## Volume per atom and formation energy of crystals of two elements

Below are calculated values of the volume per atom and formation energy for 14 crystals of two elements. The method throughout was PET-OMat-S, run in UPET.

```json
[
  {"crystal": "In2Bi", "structure": "antifluorite", "volume per atom (Å³)": 35.17, "formation energy (eV/atom)": 0.0526},
  {"crystal": "Th3In5", "structure": "Cmcm", "volume per atom (Å³)": 28.07, "formation energy (eV/atom)": -0.3593},
  {"crystal": "AlPb", "structure": "R-3m", "volume per atom (Å³)": 25.81, "formation energy (eV/atom)": 0.2923},
  {"crystal": "ThNi", "structure": "Pnma", "volume per atom (Å³)": 21.46, "formation energy (eV/atom)": -0.4336},
  {"crystal": "SiGe5", "structure": "P2_1", "volume per atom (Å³)": 21.04, "formation energy (eV/atom)": 0.1573},
  {"crystal": "ZnP3", "structure": "R-3m", "volume per atom (Å³)": 17.58, "formation energy (eV/atom)": 0.0280},
  {"crystal": "TiAl", "structure": "Cmcm", "volume per atom (Å³)": 16.57, "formation energy (eV/atom)": -0.3556},
  {"crystal": "Ru3Ge2", "structure": "P-6m2", "volume per atom (Å³)": 15.79, "formation energy (eV/atom)": 0.0918},
  {"crystal": "MgPd3", "structure": "I4/mmm", "volume per atom (Å³)": 15.63, "formation energy (eV/atom)": -0.4911},
  {"crystal": "CuAg", "structure": "P2_1/m", "volume per atom (Å³)": 14.85, "formation energy (eV/atom)": 0.0784},
  {"crystal": "Nb2B", "structure": "CdI2 type", "volume per atom (Å³)": 14.84, "formation energy (eV/atom)": -0.3143},
  {"crystal": "Cr3Ge", "structure": "Cu3Au type", "volume per atom (Å³)": 12.43, "formation energy (eV/atom)": 0.1110},
  {"crystal": "TiCo2", "structure": "cubic Laves", "volume per atom (Å³)": 12.23, "formation energy (eV/atom)": -0.3108},
  {"crystal": "Mn2C", "structure": "I4/mcm", "volume per atom (Å³)": 8.57, "formation energy (eV/atom)": 0.0573}
]
```

As far as this table goes, knowing the formation energy of a crystal tells one little about its volume per atom. Volume per atom runs from 8.57 Å³ for Mn2C up to 35.17 Å³ for In2Bi.